With Stillinger-Weber in LAMMPS, the maximum shift of a host atom and outward shift of the neighbours were calculated for 12 cadmium vacancies, and the table collects the results.

```
crystal	crystal structure	defect	max. shift of a host atom (Å)	mean outward shift of neighbours (Å)
CdS	zinc blende	Cd vacancy, cell of 31 atoms	0.0	0.00
Cd2HgS3	P3m1	Cd vacancy (site 1 of 4), cell of 35 atoms	0.0	0.00
Cd3Se2S	I-4m2	Cd vacancy (next to 4 Se), cell of 29 atoms	0.0	-0.03
Zn2Cd2SeS3	P3m1	Cd vacancy (site 2 of 2), cell of 31 atoms	0.4	-0.30
Zn2Cd3TeSe4	Imm2	Cd vacancy (next to 2 Se and 2 Te), cell of 29 atoms	0.4	-0.17
Cd5HgTeSe5	P3m1	Cd vacancy (site 1 of 5), cell of 35 atoms	0.4	-0.33
ZnCdTe2	P-4m2	Cd vacancy, cell of 31 atoms	0.5	-0.53
Zn2CdSe3	P6_3mc	Cd vacancy, cell of 47 atoms	0.5	-0.47
ZnCdSe2	P3m1	Cd vacancy (site 1 of 2), cell of 31 atoms	0.6	-0.48
Zn5Cd5Te8S2	Cm	Cd vacancy (site 4 of 5), cell of 39 atoms	0.6	-0.51
Cd4Hg2Se5S	Cm	Cd vacancy (site 1 of 4), cell of 35 atoms	0.6	-0.53
CdHg2Te3	P3m1	Cd vacancy, cell of 23 atoms	0.7	-0.57
```

Where the maximum shift of a host atom is larger, the outward shift of the neighbours is mostly smaller. An exception is the Cd vacancy in ZnCdSe2: its maximum shift of a host atom is larger than that of the Cd vacancy in ZnCdTe2 (0.6 Å against 0.5 Å), yet its outward shift of the neighbours is larger (−0.48 Å against −0.53 Å). The 6 crystals that contain sulfur have a mean outward shift of the neighbours of −0.23 Å, the others one of −0.42 Å.